Listed below are the density, maximum zone-centre phonon frequency without LO shift and formation energy of 16 crystals that contain tellurium, as calculated using PET-OMAD-S and the UPET code. The mean atomic mass was obtained from the formula and not from the calculations.

| crystal | mean atomic mass (u) | density (g/cm³) | max. phonon at Γ, no LO shift (cm⁻¹) | formation energy (eV/atom) |
|---|---|---|---|---|
| Zn4TeSe2S (I-4) | 72.4 | 5.3 | 284.2 | -0.6202 |
| GaInTeSe (Fmmm) | 97.8 | 6.1 | 244.8 | -0.3585 |
| MgPb4Te2Se3 (R3m) | 134.5 | 7.8 | 217.2 | -0.5759 |
| Al2CdTe4 (P-42m) | 96.7 | 5.1 | 346.0 | -0.3897 |
| Hg4Te2SeS (Cm) | 146.1 | 7.3 | 304.7 | -0.0466 |
| TiCu2HgTe4 (I-42m) | 110.7 | 6.5 | 284.6 | -0.1797 |
| Zn5Te3Se2 (C2/m) | 86.8 | 6.8 | 161.7 | -0.2562 |
| ScNbTe3 (R-3) | 104.1 | 6.6 | 265.0 | -0.7502 |
| ZnTe5 (Pmna) | 117.2 | 7.1 | 165.7 | 0.1027 |
| BeTe (wurtzite) | 68.3 | 5.1 | 511.8 | -0.3452 |
| Ga3In5Te8 (C2) | 112.8 | 6.4 | 200.0 | -0.2258 |
| Mg2Hg2Te3Se (Cm) | 113.9 | 5.9 | 269.3 | -0.5349 |
| ZnAu2GeTe4 (I-4) | 130.3 | 7.3 | 202.1 | -0.0613 |
| Pb7Te3Se3S (Cm) | 150.2 | 8.3 | 161.5 | -0.4453 |
| PtGe4Te2Se3 (R3m) | 97.8 | 7.4 | 213.2 | -0.1541 |
| Mg6TeSe2S3 (Cm) | 44.0 | 2.9 | 349.9 | -1.2370 |

In general, a higher maximum zone-centre phonon frequency without LO shift is accompanied by a lower density. Not all crystals follow this pattern. The maximum zone-centre phonon frequency without LO shift is higher for Hg4Te2SeS (304.7 cm⁻¹) than for Ga3In5Te8 (200.0 cm⁻¹), whereas the density of Hg4Te2SeS (7.3 g/cm³) is higher than that of Ga3In5Te8 (6.4 g/cm³).